**Calculated values of band gaps across crystals of three elements**

For 14 crystals of three elements, we calculated the band gaps with r2SCAN, using VASP 6.6.1, and the results are collected in the table below. Before these calculations, the structures had been relaxed with PBEsol. The mean atomic mass listed here is fixed by the formula and is therefore not an outcome of the calculations.

```
crystal            mean atomic mass (u)  band gap (eV)
LaPd2Ge2 (I4/mmm)                    99            0.0
GdYP2 (R-3m)                         77            0.0
HfSiTe (P4/nmm)                     111            0.0
Cd3HgSe4 (Cm)                       107            0.6
ScNbO4 (Pc)                          34            3.1
Pt3Ir5Si4 (P3m1)                    138            0.0
BaInAs (P3m1)                       109            0.7
Mg3ZnO4 (R-3m)                       25            4.1
TiPtMo6 (Pm-3)                      102            0.0
MnHgTe2 (Cm)                        128            0.8
CaRh2Ge2 (I4/mmm)                    78            0.0
CaMoO4 (I4_1/a)                      33            3.8
MoPO5 (P4/n)                         30            1.0
Ca3P2O8 (R-3m)                       24            6.4
```

Crystals with a larger band gap tend to have a lower mean atomic mass. Compare MnHgTe2 with GdYP2. The band gap is larger for MnHgTe2 (0.8 eV against 0.0 eV), but the mean atomic mass of MnHgTe2 is higher (128 u against 77 u). The same kind of exception also appears for BaInAs and CaRh2Ge2, where the larger band gap belongs to BaInAs (0.7 eV against 0.0 eV) and yet the mean atomic mass of BaInAs is higher, at 109 u compared with 78 u for CaRh2Ge2. For the 5 crystals that contain oxygen, the mean band gap comes to 3.7 eV, against 0.2 eV for all others.